Table of lattice parameter a, density and minimum optical phonon frequency for crystals of space group Pmmm that contain nitrogen

The table lists the lattice parameter a, density and minimum optical phonon frequency of 10 crystals of space group Pmmm that contain nitrogen, calculated with PBEsol in VASP.

| crystal | a (Å) | density (g/cm³) | min. optical phonon at Γ (cm⁻¹) |
|---|---|---|---|
| YSc2BN4 | 3.01 | 4.7 | -591 |
| YSc2AlN4 | 3.14 | 4.8 | -160 |
| YSc2GaN4 | 3.18 | 5.5 | -118 |
| Sc2AlInN4 | 3.10 | 5.5 | -53 |
| Sc2GaInN4 | 3.13 | 6.1 | -51 |
| Sc2AlGaN4 | 3.06 | 4.9 | 60 |
| YScIn2N4 | 3.28 | 6.8 | 99 |
| YSc2InN4 | 3.28 | 5.9 | 106 |
| ZrHfTi2N4 | 3.11 | 8.3 | 120 |
| HfTi3C2N2 | 3.08 | 7.6 | 174 |

In most pairs of crystals, the one whose density is higher also has the higher minimum optical phonon frequency. One departure from the trend concerns YSc2GaN4 and Sc2AlGaN4. The density is 5.5 g/cm³ for YSc2GaN4 and 4.9 g/cm³ for Sc2AlGaN4, while the minimum optical phonon frequency is -118 cm⁻¹ and 60 cm⁻¹ respectively, so the minimum optical phonon frequency of YSc2GaN4 is lower. Of the entries, 3 contain aluminium. Their density averages 5.1 g/cm³, against 6.4 g/cm³ for the others.

In the table, negative phonon frequencies denote imaginary frequencies, which indicate that the structure is not stable in this form.